For 10 point defects in crystals that contain nitrogen, the table gives the outward shift of the neighbours and gap between filled and empty levels as calculated with PBE in VASP.

| crystal | crystal structure | defect | mean outward shift of neighbours (Å) | gap between filled and empty levels (eV) |
|---|---|---|---|---|
| AlGaIn2N4 | Pm | Al-on-In antisite (site 2 of 2), cell of 32 atoms | −0.217 | 0.87 |
| Al5Ga2InN8 | P-42m | In-on-Al antisite (site 2 of 2), cell of 32 atoms | 0.198 | 2.19 |
| MgPbC2N4 | C2/m | Mg vacancy, cell of 31 atoms | 0.309 | 0.00 |
| AlGa5N6 | Cm | Al-on-Ga antisite (site 1 of 5), cell of 24 atoms | −0.050 | 2.20 |
| YSc4GaN6 | P2/m | Y-on-Sc antisite (site 1 of 2), cell of 24 atoms | 0.065 | 0.34 |
| ScN | zinc blende | Sc vacancy, cell of 31 atoms | 0.350 | 0.43 |
| ScGaN2 | Pmmn | N-on-Ga antisite, cell of 32 atoms | 0.046 | 0.55 |
| Ge2SiN4 | I-42d | Ge vacancy, cell of 27 atoms | 0.061 | 0.00 |
| B5AsP2N2 | Cm | As vacancy, cell of 39 atoms | −0.070 | 0.00 |
| Si2GeN4 | P2_1/m | N vacancy (site 4 of 4), cell of 27 atoms | −0.051 | 0.00 |

In this table, no clear link between the gap between filled and empty levels and the outward shift of the neighbours can be seen. Splitting the table, the 3 crystals that contain aluminium give a mean gap between filled and empty levels of 1.75 eV and the remaining ones 0.19 eV.